Point defects in crystals that contain sulfur: change in volume per atom and maximum atomic spin moment

Each row of the table is one of 9 point defects in crystals that contain sulfur. The columns give the change in volume per atom and maximum atomic spin moment. All entries were obtained with PBEsol in the unnamed code.

\begin{tabular}{lrrrr}
\hline
crystal & crystal structure & defect & change in volume (\%) & max. spin moment of an atom (μB) \\
\hline
Cu2ZnSnS4 & I-4 & Mn-doped, cell of 32 atoms & 0.289 & 3.96 \\
Sr2FeCuSO3 & P4/nmm & 12.5\% Y & -1.508 & 3.32 \\
FeAg2SnS4 & Fmm2 & Ge-doped, cell of 32 atoms & -1.666 & 3.00 \\
TiS & WC type & Mn-doped, cell of 36 atoms & -0.164 & 2.90 \\
ZnS & zinc blende & 6.25\% Rh & 0.096 & 1.47 \\
V2AuPdS4 & P-3m1 & Sn-doped, cell of 32 atoms & 5.702 & 0.42 \\
InPS4 & C2 & 12.5\% As, +0.75\% biaxial strain in the (100) plane & 0.433 & 0.27 \\
Mg2Zn3S5 & R3m & As-doped, cell of 30 atoms & 1.181 & 0.26 \\
Cu2AgPS4 & Pmn2\_1 & Br-doped, cell of 32 atoms & 2.724 & 0.16 \\
\hline
\end{tabular}

- Sn-doped V2AuPdS4 has the largest change in volume per atom of the table, 5.702 %. Ge-doped FeAg2SnS4 has the smallest, -1.666 %.
- The change in volume per atom and the maximum atomic spin moment tend to move in opposite directions. This holds for most entries.
- Mn-doped Cu2ZnSnS4 and Ge-doped FeAg2SnS4 go against this tendency. Mn-doped Cu2ZnSnS4 has the larger change in volume per atom, 0.289 % against -1.666 %. Yet its maximum atomic spin moment is larger, 3.96 μB against 3.00 μB.